**Table of effective electron masses for crystals that contain molybdenum**

The following table gives calculated values for 7 crystals that contain molybdenum: the effective electron masses, obtained with PBE in FLEUR. The geometry of each crystal was taken from a previous relaxation with PBE+D3(BJ). The mean atomic mass in the table is fixed by the formula of each crystal, so no calculation is needed for it.

\begin{tabular}{lrr}
\hline
crystal & mean atomic mass (u) & electron mass (mₑ) \\
\hline
MoTeS (R3m) & 85.20 & 0.563 \\
MoSeS (P-6m2) & 68.99 & 0.638 \\
MoAsF (R3m) & 63.29 & 0.835 \\
MoSeS (P6\_3mc) & 68.99 & 0.543 \\
MoTeSe (P6\_3mc) & 100.84 & 0.492 \\
MoAsBr (R3m) & 83.59 & 0.456 \\
MoS2 (P6\_3/mmc) & 53.36 & 0.574 \\
\hline
\end{tabular}

On the whole, the mean atomic mass and the effective electron mass move in opposite directions: where the mean atomic mass is higher, the effective electron mass is mostly smaller. Not every pair follows the tendency. MoTeS has the higher mean atomic mass (85.20 u, compared with 68.99 u for MoSeS (P6_3mc)), yet its effective electron mass is larger (0.563 mₑ, compared with 0.543 mₑ). No crystal in the table has an effective electron mass above that of MoAsF, which is 0.835 mₑ, and none has one below that of MoAsBr, which is 0.456 mₑ.